### Elastic constant C33, longitudinal speed of sound, formation energy and elastic constant C11 of crystals that contain platinum

Take 12 crystals that contain platinum. Their elastic constant C33, longitudinal speed of sound, formation energy and elastic constant C11, as listed below, were obtained from PET-OMAD-S calculations in UPET 0.3.1.

| crystal | C33 (GPa) | longitudinal speed of sound (km/s) | formation energy (eV/atom) | C11 (GPa) |
|---|---|---|---|---|
| CaPt5 (P6/mmm) | 391.11 | 4.4 | -0.4926 | 273 |
| InPt5P (P4/mmm) | 319.03 | 4.2 | -0.4574 | 288 |
| SrGa2Pt3 (P6/mmm) | 269.26 | 4.2 | -0.8556 | 210 |
| AuPt (R-3m) | 263.61 | 3.6 | 0.0355 | 321 |
| Ga3Pt2 (P-3m1) | 233.22 | 4.0 | -0.6000 | 187 |
| AgPt (P4/mmm) | 220.46 | 4.0 | 0.0678 | 324 |
| La2Pd3Pt3 (P-4m2) | 208.86 | 4.3 | -0.6896 | 206 |
| Pt6BiSb (I4mm) | 192.31 | 3.5 | -0.1126 | 232 |
| PdPtTe2 (P-3m1) | 179.29 | 3.7 | -0.2745 | 144 |
| SrGa3Pt (I4mm) | 123.86 | 3.7 | -0.6858 | 105 |
| BaGa3Pt (I4mm) | 113.88 | 3.5 | -0.6502 | 100 |
| BaZnGaPt (R3m) | 78.83 | 3.2 | -0.5710 | 118 |

CaPt5 has the highest elastic constant C33 here, 391.11 GPa. BaZnGaPt has the lowest, 78.83 GPa. Now compare the elastic constant C33 with the longitudinal speed of sound. Crystals whose elastic constant C33 is higher mostly have a higher longitudinal speed of sound too. This is a tendency, not a strict rule.

Not every pair follows this. For AuPt, the elastic constant C33 is 263.61 GPa, above the 208.86 GPa of La2Pd3Pt3. But the longitudinal speed of sound of AuPt is 3.6 km/s, which is lower than the 4.3 km/s of La2Pd3Pt3. Here is another exception. Pt6BiSb has the higher elastic constant C33, 192.31 GPa against 123.86 GPa for SrGa3Pt. Still, its longitudinal speed of sound is lower: 3.5 km/s against 3.7 km/s. Take the 5 crystals that contain gallium as one group. Their elastic constant C33 averages 163.81 GPa. Everything else averages 253.52 GPa.